The table below lists the formation energy and volume per atom of 8 crystals of three elements, as calculated with PBE+D3(BJ) in CP2K 2026.2.

```json
[
  {"crystal": "Zn3SO2", "structure": "Imm2", "formation energy (eV/atom)": -1.2095, "volume per atom (Å³)": 14.287},
  {"crystal": "CuSnO2", "structure": "Pm", "formation energy (eV/atom)": -0.6756, "volume per atom (Å³)": 14.386},
  {"crystal": "Bi4S3O3", "structure": "C2", "formation energy (eV/atom)": -0.7517, "volume per atom (Å³)": 20.779},
  {"crystal": "CuAuSn2", "structure": "P-31m", "formation energy (eV/atom)": -0.0566, "volume per atom (Å³)": 21.112},
  {"crystal": "Ca2Hg3Si", "structure": "R-3m", "formation energy (eV/atom)": -0.2870, "volume per atom (Å³)": 23.197},
  {"crystal": "In4Bi3Sb", "structure": "Pmma", "formation energy (eV/atom)": 0.0001, "volume per atom (Å³)": 29.342},
  {"crystal": "GePbAs2", "structure": "P3m1", "formation energy (eV/atom)": 0.1334, "volume per atom (Å³)": 30.217},
  {"crystal": "Ba5Ge3H", "structure": "I4/mcm", "formation energy (eV/atom)": -0.5945, "volume per atom (Å³)": 33.702}
]
```

The volume per atom and the formation energy rise together in most cases, though not in every pair of crystals. Ba5Ge3H departs from this trend. Its volume per atom is larger than that of CuAuSn2 (33.702 Å³ against 21.112 Å³), yet its formation energy is lower (-0.5945 eV/atom against -0.0566 eV/atom). For Bi4S3O3 and CuAuSn2 the volume per atom is practically the same (20.779 Å³ and 21.112 Å³), whereas the formation energy is not (-0.7517 eV/atom and -0.0566 eV/atom).